## Films that contain nickel and their calculated work function and density of states near the Fermi level

Calculated values of the work function and density of states near the Fermi level are reported for 10 films that contain nickel. All calculations were performed with GPAW 26.7.0 at the PBE level. Prior to these calculations, all structures were relaxed with PBEsol.

```
crystal           crystal structure                     film  work function (eV)  DOS within 0.2 eV of the Fermi level (states/eV per atom)
TlNi2Se2(101)                I4/mmm                   11.0 Å                 4.8                                                       0.83
NiTe2(10-10)              CdI2 type                   16.6 Å                 4.7                                                       0.53
Al3Ni2(0001)                      –  10 Å, Al at the surface                 4.1                                                       0.25
Fe3Ni5Pt2(101)                    –  10 Å, Pt at the surface                 5.2                                                       0.83
CoNiSi2(001)                   P2_1                   13.3 Å                 4.7                                                       0.47
Al9Ni2Cu7(10-10)                  –   7 Å, Ni at the surface                 4.3                                                       0.35
YNi2B2C(100)                 I4/mmm                    3.5 Å                 4.3                                                       0.51
HfCoNiSi2(100)                I-4m2                    3.7 Å                 4.4                                                       0.62
TaNi2(001)                   I4/mmm                   15.6 Å                 5.0                                                       0.56
TiNiGe2(100)                 Pmn2_1                    5.8 Å                 4.4                                                       0.78
```

Crystals with a higher density of states near the Fermi level tend to show a larger work function as well. This tendency is not followed by HfCoNiSi2(100) and NiTe2(10-10). Although the density of states near the Fermi level of HfCoNiSi2(100) is higher (0.62 states/eV per atom against 0.53 states/eV per atom), its work function of 4.4 eV is smaller than the 4.7 eV of NiTe2(10-10). Another deviation is observed for TiNiGe2(100) relative to CoNiSi2(001). The density of states near the Fermi level of TiNiGe2(100) is higher, at 0.78 states/eV per atom compared with 0.47 states/eV per atom, whereas its work function is smaller, at 4.4 eV compared with 4.7 eV.